**Calculated values of minimum direct gap and ionisation energy, films that contain chlorine**

This table collects calculated minimum direct gap and ionisation energy for 11 films that contain chlorine. The calculations used PBEsol and were carried out in CP2K 2026.2.

| crystal | crystal structure | film | minimum direct gap (eV) | ionisation energy (eV) |
|---|---|---|---|---|
| Cs5RbCl6(10-10) | P-3m1 | 12.6 Å | 3.26 | 5.3 |
| RbKCl2(110) | – | 9 Å, Rb at the surface | 4.34 | 5.5 |
| Li2BrCl(11-20) | – | 8 Å, Cl at the surface | 5.22 | 7.4 |
| CaCl2(111) | fluorite | 3.8 Å | 5.08 | 7.5 |
| BaCl2(111) | fluorite | 4.2 Å | 5.17 | 7.1 |
| Cu2AgCl3(100) | I-4m2 | 5.7 Å | 1.13 | 5.1 |
| Li3ICl2(100) | I4/mmm | 3.9 Å | 3.51 | 5.6 |
| Sr10N5Cl2F3(001) | – | 13 Å, Cl at the surface | 1.29 | 3.3 |
| LaCN2Cl(010) | P2_1/m | 6.0 Å | 2.98 | 5.7 |
| Rb2PdCl6(111) | Fm-3m | 22.8 Å | 1.15 | 6.6 |
| KCl(110) | – | 9 Å, K at the surface | 4.37 | 5.8 |

Of the crystals in the table, Li2BrCl(11-20) has the largest minimum direct gap, at 5.22 eV, and Cu2AgCl3(100) has the smallest minimum direct gap, at 1.13 eV. Crystals with a higher ionisation energy tend to have a larger minimum direct gap as well, though not without exception. Rb2PdCl6(111) is an exception to this: its ionisation energy is higher than that of RbKCl2(110) (6.6 eV against 5.5 eV), yet its minimum direct gap is smaller (1.15 eV against 4.34 eV).